For 6 crystals that contain tellurium, the density, bulk modulus and Poisson's ratio were calculated with PET-MAD-S 1.6, using UPET, and are collected in the table below.

\begin{tabular}{lrrrr}
\hline
crystal & structure & density (g/cm³) & bulk modulus (GPa) & Poisson's ratio \\
\hline
Hg4TeSeS2 & P3m1 & 7.6 & 46.9 & 0.36 \\
LiIn3Sb2Te2 & P-4m2 & 5.2 & 32.2 & 0.29 \\
Sb2Te2S & P2\_1/m & 5.5 & 20.4 & 0.25 \\
Cd4Hg2Te4SeS & C2 & 6.3 & 41.7 & 0.36 \\
CaTe & rock salt & 4.3 & 40.4 & 0.23 \\
MoTeS & F-43m & 6.3 & 51.6 & 0.39 \\
\hline
\end{tabular}

Crystals with a higher Poisson's ratio tend to have a higher bulk modulus as well, though not without exception. An exception can be seen in LiIn3Sb2Te2 and CaTe. With a Poisson's ratio of 0.29 against 0.23, LiIn3Sb2Te2 has the higher Poisson's ratio, and still its bulk modulus is lower: 32.2 GPa against 40.4 GPa for CaTe.